# Calculated effective hole mass and lattice parameter c of crystals of space group C2 that contain phosphorus

For 14 crystals of space group C2 that contain phosphorus, the effective hole mass and lattice parameter c were calculated with r2SCAN, using the unnamed plane-wave code. The results are collected in the following table. Unlike the other columns, the mean atomic mass was not calculated but taken from the chemical formula.

| crystal | mean atomic mass (u) | hole mass (mₑ) | c (Å) |
|---|---|---|---|
| Al2Ga4P5N | 42 | 0.296 | 5.2974 |
| Ga4Cu2P2SeS3 | 54 | 0.378 | 5.3838 |
| Ga4Cu2P2Se3S | 61 | 0.288 | 5.4677 |
| GaPSe2S2 | 54 | 0.770 | 5.6412 |
| Zn2Sn2AsP3 | 67 | 0.184 | 5.7083 |
| MgCdSi2As2P2 | 51 | 0.300 | 5.7616 |
| Cd2Si2AsP3 | 56 | 0.259 | 5.7698 |
| Cd2SiGeAs2P2 | 67 | 0.197 | 5.7943 |
| Zn2Sn2As3P | 78 | 0.105 | 5.8034 |
| Zn2Ge2Sb3P | 84 | 0.088 | 5.9302 |
| Mg2Ge2Sb3P | 74 | 0.168 | 6.2000 |
| ScPSe2S2 | 50 | 1.216 | 6.3004 |
| Ga3InB2P6 | 44 | 0.292 | 7.3776 |
| Zn3SiGe2P6 | 46 | 0.233 | 7.6492 |

The effective hole mass ranged from 0.088 mₑ for Zn2Ge2Sb3P to 1.216 mₑ for ScPSe2S2. In most cases, a crystal with a higher mean atomic mass than another had a smaller effective hole mass. This did not hold for GaPSe2S2 and Ga3InB2P6. The mean atomic mass of GaPSe2S2 was higher (54 u against 44 u), while its effective hole mass was larger (0.770 mₑ against 0.292 mₑ). The crystals MgCdSi2As2P2 and ScPSe2S2 had nearly the same mean atomic mass, 51 u and 50 u, but clearly different values of the effective hole mass: 0.300 mₑ and 1.216 mₑ.